## Minimum direct gaps across crystals that contain gallium

For 9 crystals that contain gallium, the table gives the minimum direct gaps as PBEsol calculations in VASP yield them. The formula alone determines the mean atomic mass, so this column is not a calculated result.

```
crystal            minimum direct gap (eV)  mean atomic mass (u)
Ga2InN3 (C2/m)                       0.432                  49.4
YAlGaN3 (C2/m)                       2.153                  37.9
MgSc2Ga2CdO8 (Pm)                    2.524                  35.3
AlGa3Sb2P2 (Pmm2)                    0.211                  67.7
Ga3AlN4 (C2/m)                       1.629                  36.5
Ga2BAs3 (I-4m2)                      0.539                  62.5
Ga3InN4 (Pmn2_1)                     1.003                  47.5
Sc3GaN4 (C2/m)                       1.235                  32.6
Al2GaInS5O (P1)                      1.483                  41.5
```

Crystals with a higher mean atomic mass tend to have a smaller minimum direct gap. One exception involves YAlGaN3 and Sc3GaN4. Although YAlGaN3 has the higher mean atomic mass, with 37.9 u against 32.6 u, its minimum direct gap of 2.153 eV is larger than that of Sc3GaN4, 1.235 eV.